The table below holds 16 crystals of space group Imm2 that contain sulfur. Its columns give the volume per atom, effective hole mass and band gap. The values come from calculations with PBEsol in VASP 6.6.1. Note the difference in origin: the mean atomic mass is set by the formula, while the other values are calculated.

```
crystal	volume per atom (Å³)	mean atomic mass (u)	hole mass (mₑ)	band gap (eV)
Cd3Te2S	30.760	104.08	0.14	0.49
Cd3TeSeS	28.943	95.98	0.14	0.44
Cd3Se2S	27.045	87.87	0.17	0.60
Mg2Pb3SeS4	23.192	87.74	0.38	0.69
MgHg2S3	24.425	86.94	0.21	0.54
Cd3SeS2	25.895	80.05	0.22	0.76
ZnCdHgS3	23.033	79.09	0.20	0.60
Zn5Te2Se2S	23.850	77.21	0.21	0.98
ZnCd2SeS2	23.893	72.22	0.25	1.03
Mg3Pb2SeS4	27.486	69.45	1.28	0.85
Ba3SrS6	26.586	69.20	1.07	1.26
Be2HgSeS2	18.028	60.28	0.71	1.14
Mg3Zn4Se4S3	22.467	53.32	0.44	1.81
Mg7Se6S	25.598	48.29	0.81	2.52
Zn2BeSeS2	18.370	47.14	0.39	2.55
NaLi5S3	16.517	17.10	0.78	3.31
```

The range of the band gap runs from 0.44 eV for Cd3TeSeS to 3.31 eV for NaLi5S3. Look at the mean atomic mass and the band gap side by side. Where the mean atomic mass is higher, the band gap is mostly smaller. Cd3Se2S and MgHg2S3 do not fit the tendency. Cd3Se2S has a higher mean atomic mass (87.87 u, against 86.94 u for MgHg2S3). Its band gap is larger all the same (0.60 eV, against 0.54 eV). The 6 crystals that contain cadmium have a mean band gap of 0.65 eV. The others have a mean of 1.56 eV. With PBEsol, calculated band gaps usually come out too small compared with measurements. The calculations treat all these crystals alike. They do not reveal whether each can be made. Some exist only on paper.